Here we compare work function and surface energy for 8 films with (100) faces. The values come from calculations with PBE, run in CP2K.

| crystal | crystal structure | film | work function (eV) | surface energy (J/m²) |
|---|---|---|---|---|
| LaNiBN(100) | P4/nmm | 3.8 Å | 2.7 | 1.47 |
| HfNi2Si2(100) | I4/mmm | 7.5 Å | 4.6 | 2.27 |
| LaAlNiSb(100) | Pmn2_1 | 6.3 Å | 3.7 | 0.87 |
| LuNi2Ge2(100) | I4/mmm | 4.0 Å | 4.2 | 1.28 |
| La2BiO2(100) | I4/mmm | 6.1 Å | 2.7 | 0.76 |
| NiPdGe(100) | P4/nmm | 5.5 Å | 4.6 | 1.47 |
| VAl3(100) | I4/mmm | 3.8 Å | 4.5 | 1.94 |
| NiPtSi2(100) | Pmn2_1 | 10.5 Å | 4.8 | 1.64 |

As a rule, a larger work function goes with a higher surface energy. Some crystals may not follow it. One exception is LaAlNiSb(100) compared with LaNiBN(100). The work function of LaAlNiSb(100) is larger (3.7 eV against 2.7 eV). Its surface energy, 0.87 J/m², is still lower than the 1.47 J/m² of LaNiBN(100). A mean surface energy of 1.03 J/m² holds for the 3 crystals that contain lanthanum. The remaining crystals average 1.72 J/m².